Films that contain germanium: mean nearest-neighbour distance and work function

This table gives calculated values of the mean nearest-neighbour distance and work function for 13 films that contain germanium. The calculations were carried out with PBE in VASP.

```
crystal           crystal structure                               film  mean nearest-neighbour distance (Å)  work function (eV)
LaPt2SiGe(100)               P4/nmm                              4.4 Å                                2.553               4.084
NiPtSiGe(100)                Pmn2_1                              3.5 Å                                2.388               4.792
MnGe(001)                     P2_13                              7.1 Å                                2.453               4.332
TiPtGe(110)            half-Heusler                              8.5 Å                                2.529               4.223
EuGe2(11-20)                 P6/mmm                              4.4 Å                                2.802               3.846
Ge4Cl(0001)                       –  13 Å, H-capped, Cl at the surface                                2.362               5.861
HfTiSi2Ge2(110)                F222                              6.5 Å                                2.528               4.552
Co2NiSiGe(11-20)              P-6m2                              5.7 Å                                2.338               4.860
CeCu2SiGe(100)                 I4mm                              4.1 Å                                2.504               3.870
Ni3SiGe2(100)                     –             8 Å, Si at the surface                                2.333               4.770
CoNiSiGe(001)                P2_1/m                              5.9 Å                                2.280               4.344
CaPd2Ge2(100)                I4/mmm                              8.7 Å                                2.610               4.042
WSiGe(001)                     Cmcm                             11.6 Å                                2.572               4.372
```

The work function and the mean nearest-neighbour distance tend to move in opposite directions: most crystals with a larger work function have a smaller mean nearest-neighbour distance. Not every pair follows this rule. With 4.792 eV against 4.344 eV, NiPtSiGe(100) has a larger work function than CoNiSiGe(001), but its mean nearest-neighbour distance is larger: 2.388 Å compared with 2.280 Å. WSiGe(001) also departs from the tendency. Its work function of 4.372 eV is larger than the 3.870 eV of CeCu2SiGe(100), yet its mean nearest-neighbour distance, 2.572 Å, is larger than that of CeCu2SiGe(100), which is 2.504 Å.